For 8 crystals that contain gallium, the density, volume per atom and formation energy were calculated with PBEsol, using VASP, and are collected in the table. No calculation is involved in the mean atomic mass, which is fixed by the formula.

```
crystal,structure,density (g/cm³),mean atomic mass (u),volume per atom (Å³),formation energy (eV/atom)
AlGa2Au3Te6,Cm,6.987,127,30.16,-0.14
GaIn3Te4,Pmmm,6.818,116,28.15,-0.26
AlGaRu,Fdd2,7.984,66,13.71,-0.58
GaCd4CuO6,P2/m,7.765,57,12.10,-1.06
Ga4As3F3,Cm,5.006,56,18.60,-1.15
Ga5InN6,P3m1,6.306,46,12.01,-0.48
GaAlN2,Cmmm,4.545,31,11.39,-1.02
GaBSO2,Ima2,3.598,29,13.35,-1.57
```

In general, the mean atomic mass is higher where the volume per atom is larger. An exception is seen for GaBSO2 and Ga5InN6: GaBSO2 has the larger volume per atom of the two (13.35 Å³ against 12.01 Å³), yet its mean atomic mass is lower (29 u against 46 u). The largest volume per atom in the table is found for AlGa2Au3Te6 (30.16 Å³), the smallest for GaAlN2 (11.39 Å³).

The synthesis of all of these crystals is not shown to be possible by such calculations. Some exist only on paper.